# Summary of density of states near the Fermi level and maximum atomic spin moment in films that contain copper

The table lists the density of states near the Fermi level and maximum atomic spin moment of 8 films that contain copper, calculated with PBE in GPAW with local orbitals.

```
crystal	crystal structure	film	DOS within 0.2 eV of the Fermi level (states/eV per atom)	max. spin moment of an atom (μB)
Fe2CuAuP2(001)	–	8 Å, P at the surface	1.14	2.97
CoCu3(110)	Fm-3m	4.1 Å	1.10	1.62
Fe2CuAuBi2(001)	–	8 Å, Bi at the surface	1.09	2.64
Fe2CuAuSb2(001)	–	8 Å, Sb at the surface	1.08	2.69
Co3Cu(111)	Cu3Au type	6.1 Å	1.00	1.77
CoCu(100)	C2/m	4.1 Å	0.92	1.76
CoCu2(001)	I4/mmm	5.6 Å	0.91	1.60
MgTiCu2(110)	P4/mmm	4.4 Å	0.82	0.00
```

Of all entries, Fe2CuAuP2(001) has the highest density of states near the Fermi level, at 1.14 states/eV per atom, and MgTiCu2(110) the lowest, at 0.82 states/eV per atom. On the whole, entries whose density of states near the Fermi level is higher also show a larger maximum atomic spin moment. Despite a density of states near the Fermi level of 1.10 states/eV per atom, higher than the 1.08 states/eV per atom of Fe2CuAuSb2(001), CoCu3(110) has a maximum atomic spin moment of 1.62 μB, which is smaller than the 2.69 μB of Fe2CuAuSb2(001). Averaged over the 3 entries that contain gold, the density of states near the Fermi level is 1.10 states/eV per atom. For the rest it is 0.95 states/eV per atom.